**Crystals that contain gallium: calculated minimum direct gaps**

The following table summarises calculated minimum direct gaps for 11 crystals that contain gallium, obtained with G0W0@PBE in VASP. Before these calculations, the structures were relaxed with a different method, PBEsol. Of the quantities in the table, the mean atomic mass is the one that follows from the formula rather than from a calculation.

<table>
<tr><th>crystal</th><th>structure</th><th>mean atomic mass (u)</th><th>minimum direct gap (eV)</th></tr>
<tr><td>AlGa3As2P2</td><td>Cm</td><td>55.99</td><td>2.1</td></tr>
<tr><td>GaInO3</td><td>P6_3/mmc</td><td>46.51</td><td>3.1</td></tr>
<tr><td>Ga2CS</td><td>R3m</td><td>45.88</td><td>1.9</td></tr>
<tr><td>LiGaS2</td><td>P-3m1</td><td>35.20</td><td>3.1</td></tr>
<tr><td>Ga3InAs4</td><td>P-4m2</td><td>77.96</td><td>0.8</td></tr>
<tr><td>AlGaBN3</td><td>P3m1</td><td>24.92</td><td>4.8</td></tr>
<tr><td>Al2GaAsP2</td><td>I-4m2</td><td>43.43</td><td>2.5</td></tr>
<tr><td>Ga3InN4</td><td>P-4m2</td><td>47.50</td><td>1.6</td></tr>
<tr><td>AlGaInSb3</td><td>Cm</td><td>96.13</td><td>0.9</td></tr>
<tr><td>AlGa3Sb4</td><td>Cm</td><td>90.40</td><td>0.9</td></tr>
<tr><td>Ga5InAs3P3</td><td>Pm</td><td>65.09</td><td>1.4</td></tr>
</table>

On the whole, the mean atomic mass runs against the minimum direct gap, with crystals of larger minimum direct gap mostly showing a lower mean atomic mass. The trend does not hold for every pair. For GaInO3 the minimum direct gap is 3.1 eV, larger than the 2.5 eV of Al2GaAsP2, but the mean atomic mass of GaInO3 is 46.51 u, which is higher than the 43.43 u found for Al2GaAsP2. Among all entries, the largest minimum direct gap is found for AlGaBN3 and the smallest minimum direct gap for Ga3InAs4, with values of 4.8 eV and 0.8 eV respectively.

Whether all of these crystals can be made is not something calculations of this kind can show, and some exist only on paper.